For 11 crystals that contain carbon, the densities of states near the Fermi level were calculated with AM05 using Quantum ESPRESSO 7.5, and the results are gathered in the following table. The geometries were not relaxed anew here, but taken from an earlier relaxation with PBE. The mean atomic mass listed in the table is not a result of the calculations but follows directly from the chemical formula.

| crystal | structure | DOS within 0.2 eV of the Fermi level (states/eV per atom) | mean atomic mass (u) |
|---|---|---|---|
| Bi2TeC | Cm | 0.16 | 139.4 |
| Bi2SeC | Cm | 0.12 | 127.2 |
| Ta2NbC3 | Immm | 0.32 | 81.8 |
| Hf2NbC2N | I4mm | 0.29 | 81.3 |
| ZrHf2C2N | I4mm | 0.21 | 81.0 |
| TaNbCN | Pmm2 | 0.52 | 75.0 |
| ZrHfC2 | R-3m | 0.15 | 73.4 |
| TiTa3VC5 | I4mm | 0.40 | 70.2 |
| HfNb2VC4 | R3m | 0.41 | 57.9 |
| Nb2CN | P4/nmm | 0.43 | 53.0 |
| Ti4MoCN4 | R3m | 0.42 | 35.5 |

Of all the crystals listed, TaNbCN shows the highest density of states near the Fermi level (0.52 states/eV per atom), while the lowest density of states near the Fermi level belongs to Bi2SeC (0.12 states/eV per atom). Broadly speaking, the density of states near the Fermi level falls as the mean atomic mass rises in this set, so that crystals with a higher mean atomic mass mostly show a lower density of states near the Fermi level. Ta2NbC3 runs against this tendency: its mean atomic mass of 81.8 u is higher than that of ZrHfC2 (73.4 u), yet its density of states near the Fermi level, 0.32 states/eV per atom, is higher than the 0.15 states/eV per atom found for ZrHfC2. Averaging the density of states near the Fermi level separately gives 0.39 states/eV per atom for the 5 crystals that contain niobium and 0.24 states/eV per atom for the rest of the table.